The table lists the work function, mean nearest-neighbour distance and density of states near the Fermi level of 11 films that contain silicon, calculated with PBEsol in Quantum ESPRESSO.

```
crystal         crystal structure                    film  work function (eV)  mean nearest-neighbour distance (Å)  DOS within 0.2 eV of the Fermi level (states/eV per atom)
ScVSi2(010)                Pmc2_1                  15.1 Å                 3.6                               2.4680                                                        0.7
NiRuSi4(100)                 C2/m                   6.2 Å                 5.1                               2.3290                                                        0.5
NbV2Pt2Si(110)                  –  8 Å, Nb at the surface                 4.3                               2.4846                                                        1.1
Si6SnC(11-20)                 R3m                   7.5 Å                 4.5                               2.1156                                                        0.2
CoNiSiGe(010)              Pmn2_1                  10.5 Å                 4.8                               2.2943                                                        0.8
HfTiSi2(010)               P2_1/m                   5.5 Å                 4.0                               2.4785                                                        0.5
CoNiSi4(100)                 C2/m                  18.5 Å                 5.0                               2.2823                                                        0.2
VSiC2(11-20)                 P3m1                   7.8 Å                 4.4                               1.8540                                                        0.3
IrSi(001)                    Pnma                  12.5 Å                 4.9                               2.3908                                                        0.5
WSiC2(11-20)                 P3m1                   4.6 Å                 4.5                               1.8642                                                        0.4
CrRu2Si(110)              Heusler                   6.2 Å                 4.8                               2.4849                                                        1.1
```

The mean nearest-neighbour distance and the density of states near the Fermi level tend to go up and down together across the table. The tendency does not hold for CoNiSiGe(010) and HfTiSi2(010). Although CoNiSiGe(010) has a higher density of states near the Fermi level (0.8 states/eV per atom, against 0.5 states/eV per atom for HfTiSi2(010)), its mean nearest-neighbour distance of 2.2943 Å is smaller than the 2.4785 Å of HfTiSi2(010). Of the crystals listed, CrRu2Si(110) has the largest mean nearest-neighbour distance (2.4849 Å) and VSiC2(11-20) the smallest (1.8540 Å).